## Calculated band gap, volume per atom and effective hole mass of crystals of space group R3

For 9 crystals of space group R3, the band gap, volume per atom and effective hole mass were calculated with PBE+D3(BJ) in VASP 6.6.1 and are given in the table.

```
crystal	band gap (eV)	volume per atom (Å³)	hole mass (mₑ)
Sc2Br3Cl3	3.0	27.9	1.14
AlGaBi2O6	3.0	11.6	1.64
SnPbCl6	2.6	29.4	2.43
ScSbI6	2.1	38.8	0.96
AlIn3O6	1.7	11.7	2.71
MgSeO	1.4	14.6	1.09
Sn3SeS5	1.0	23.1	0.75
Hf3SeS5	0.8	22.0	0.62
MgTeO	0.4	16.8	0.58
```

The largest volume per atom in the table belongs to ScSbI6 (38.8 Å³), the smallest to AlGaBi2O6 (11.6 Å³). Sorting by volume per atom gives no recognisable order in effective hole mass.